**Young's modulus and volume per atom of crystals that contain gallium**

The following table contains calculated Young's modulus and volume per atom for 14 crystals that contain gallium. All calculations used LDA and were run in CP2K 2026.2.

```
crystal               Young's modulus (GPa)  volume per atom (Å³)
Zn2GaPN4 (I-4)                        278.7                 10.36
GaB3P4 (P-43m)                        277.5                 13.26
GaInS3 (R3c)                           68.7                 19.49
GaAlP2 (P3m1)                         129.0                 19.87
AlGaAsP (I2_12_12_1)                  120.8                 21.03
ZnAlGaSiAs4 (I-4)                     114.0                 21.56
Al2Ga2SbP3 (Pm)                       116.6                 21.67
GaCd2AgS4 (I-42m)                      55.8                 22.39
Al2GaAg3Se6 (C2)                       53.8                 23.60
GaCd2AgSe2S2 (Fmm2)                    52.2                 23.93
AlGa2SbAs2 (Imm2)                      99.7                 24.12
Ga2PBr (R3m)                           36.8                 24.85
Ga4Sb3P (P-43m)                        93.2                 25.59
GaInSe2 (P-3m1)                        41.0                 26.02
```

The Young's modulus and the volume per atom are inversely correlated in this set: a higher Young's modulus is mostly accompanied by a smaller volume per atom. A comparison of Al2Ga2SbP3 and GaInS3 runs against this tendency. Al2Ga2SbP3 has the higher Young's modulus of the two (116.6 GPa against 68.7 GPa), while its volume per atom (21.67 Å³) is larger than that of GaInS3 (19.49 Å³).